Point defects in crystals that contain gallium: outward shift of the neighbours and maximum shift of a host atom

I used tblite with GFN1-xTB to calculate the outward shift of the neighbours and maximum shift of a host atom of 15 point defects in crystals that contain gallium, and the table lists the results.

<table>
<tr><th>crystal</th><th>crystal structure</th><th>defect</th><th>mean outward shift of neighbours (Å)</th><th>max. shift of a host atom (Å)</th></tr>
<tr><td>MgGa2O4</td><td>Imma</td><td>O vacancy (next to 3 Ga and 1 Mg), cell of 27 atoms</td><td>0.009</td><td>0.40</td></tr>
<tr><td>AlGa4As5</td><td>R3m</td><td>As vacancy (site 2 of 5), cell of 29 atoms</td><td>−0.338</td><td>0.78</td></tr>
<tr><td>Al3GaAsP3</td><td>Pmm2</td><td>As-on-P antisite (site 1 of 3), cell of 32 atoms</td><td>0.047</td><td>0.05</td></tr>
<tr><td>AlGa2As2P</td><td>I-4m2</td><td>P-on-Ga antisite, cell of 30 atoms</td><td>0.002</td><td>0.22</td></tr>
<tr><td>Ga2O3</td><td>C2/m</td><td>O vacancy (site 1 of 3), cell of 29 atoms</td><td>−0.087</td><td>0.30</td></tr>
<tr><td>AlGa2As3</td><td>Cm</td><td>Ga-on-Al antisite (site 1 of 2), cell of 24 atoms</td><td>0.061</td><td>0.06</td></tr>
<tr><td>Al5GaP6</td><td>Pm</td><td>P vacancy (site 6 of 6), cell of 23 atoms</td><td>−0.229</td><td>0.56</td></tr>
<tr><td>AlGaInP3</td><td>P3m1</td><td>P-on-Al antisite, cell of 24 atoms</td><td>−0.039</td><td>0.26</td></tr>
<tr><td>AlGa3O6</td><td>R3</td><td>Al-on-Ga antisite (site 1 of 3), cell of 40 atoms</td><td>−0.036</td><td>0.06</td></tr>
<tr><td>Ga3InAsP3</td><td>P3m1</td><td>Ga-on-As antisite, cell of 32 atoms</td><td>0.032</td><td>0.11</td></tr>
<tr><td>GaAs</td><td>wurtzite</td><td>As vacancy, cell of 35 atoms</td><td>−0.291</td><td>0.53</td></tr>
<tr><td>GaAlAs2</td><td>Cm</td><td>Al-on-Ga antisite (site 1 of 2), cell of 32 atoms</td><td>−0.061</td><td>0.07</td></tr>
<tr><td>Al7GaAs4P4</td><td>Pmm2</td><td>As-on-P antisite (next to 4 Al), cell of 32 atoms</td><td>0.054</td><td>0.06</td></tr>
<tr><td>GaInP2</td><td>R3m</td><td>P vacancy (next to 3 Ga and 1 In), cell of 27 atoms</td><td>−0.137</td><td>0.77</td></tr>
<tr><td>Al4GaAs5</td><td>Imm2</td><td>As vacancy (next to 3 Al and 1 Ga), cell of 29 atoms</td><td>−0.477</td><td>0.94</td></tr>
</table>

As a tendency, the outward shift of the neighbours and the maximum shift of a host atom run in opposite directions: the crystals whose outward shift of the neighbours is larger mostly have a maximum shift of a host atom that is smaller. The tendency does not hold for the O vacancy in MgGa2O4 and the Al-on-Ga antisite in GaAlAs2. The outward shift of the neighbours is 0.009 Å for the O vacancy in MgGa2O4 and −0.061 Å for the Al-on-Ga antisite in GaAlAs2, so it is larger for the O vacancy in MgGa2O4, whereas the maximum shift of a host atom of the O vacancy in MgGa2O4 (0.40 Å) is larger than that of the Al-on-Ga antisite in GaAlAs2 (0.07 Å). Of the crystals in the table, the As vacancy in Al4GaAs5 has the largest maximum shift of a host atom (0.94 Å) and the As-on-P antisite in Al3GaAsP3 the smallest (0.05 Å).